### Crystals of space group P3m1: bulk modulus, Poisson's ratio, volume per atom and density

For 14 crystals of space group P3m1, the bulk modulus, Poisson's ratio, volume per atom and density were calculated with GFN1-xTB using tblite 0.8.0. The results are given in the table.

| crystal | bulk modulus (GPa) | Poisson's ratio | volume per atom (Å³) | density (g/cm³) |
|---|---|---|---|---|
| Si5SnC6 | 200 | 0.2438 | 11.59 | 3.96 |
| Ga3InP4 | 72 | 0.2857 | 23.16 | 4.01 |
| Al8AsP7 | 69 | 0.2763 | 21.45 | 2.46 |
| GaIn5P6 | 69 | 0.3262 | 25.79 | 4.45 |
| Al2AsP | 68 | 0.2925 | 21.45 | 3.09 |
| GaIn2AsP2 | 64 | 0.3432 | 25.08 | 4.81 |
| Ga6SbAs2P3 | 63 | 0.3005 | 24.00 | 4.51 |
| W2SeS3 | 62 | 0.2416 | 17.44 | 8.61 |
| Ga3As2P | 61 | 0.2782 | 23.48 | 4.60 |
| NbW3Se2S6 | 60 | 0.3102 | 17.24 | 7.99 |
| GaInAs2 | 58 | 0.3660 | 25.22 | 5.50 |
| W2Mo2SeS7 | 58 | 0.2766 | 17.49 | 6.83 |
| In4As3P | 56 | 0.3743 | 27.66 | 5.37 |
| WMoSe3S | 53 | 0.2489 | 18.73 | 8.11 |

- Si5SnC6 has the highest bulk modulus of all entries, 200 GPa, while WMoSe3S has the lowest bulk modulus, 53 GPa.
- For most pairs of crystals in the table, the one with the higher bulk modulus has the lower density.
- One deviation concerns W2SeS3 and In4As3P: with 62 GPa against 56 GPa, W2SeS3 has the higher bulk modulus, yet its density, 8.61 g/cm³, is higher than the 5.37 g/cm³ of In4As3P.
- For W2SeS3 and Ga3As2P, the bulk modulus differs only slightly (62 GPa against 61 GPa), whereas the density differs considerably (8.61 g/cm³ against 4.60 g/cm³).

Synthesizability is not addressed by calculations of this type, and some of these crystals are hypothetical.